Calculated density, mean nearest-neighbour distance and lattice parameter c of crystals of space group Fmmm that contain carbon

For 7 crystals of space group Fmmm that contain carbon, the table gives the density, mean nearest-neighbour distance and lattice parameter c obtained from PBEsol calculations in VASP.

```
crystal    density (g/cm³)  mean nearest-neighbour distance (Å)   c (Å)
Ca5Mg3C16              2.1                               1.6220  12.471
Ca3Mg5C16              2.1                               1.5952  12.167
Ca7MgC16               2.1                               1.6495  12.434
SiC                    3.0                               1.7345   9.355
Ti4Si3C                4.4                               2.4916   8.650
BaCo2CN                5.6                               2.0453   9.031
Zr2CN                  7.0                               2.2948  13.065
```

The largest mean nearest-neighbour distance in the table belongs to Ti4Si3C (2.4916 Å), the smallest to Ca3Mg5C16 (1.5952 Å). Where the density is higher, the mean nearest-neighbour distance is usually larger too. The tendency does not hold for BaCo2CN and Ti4Si3C. Of the two, BaCo2CN has the higher density (5.6 g/cm³ against 4.4 g/cm³), while its mean nearest-neighbour distance is smaller: 2.0453 Å against 2.4916 Å.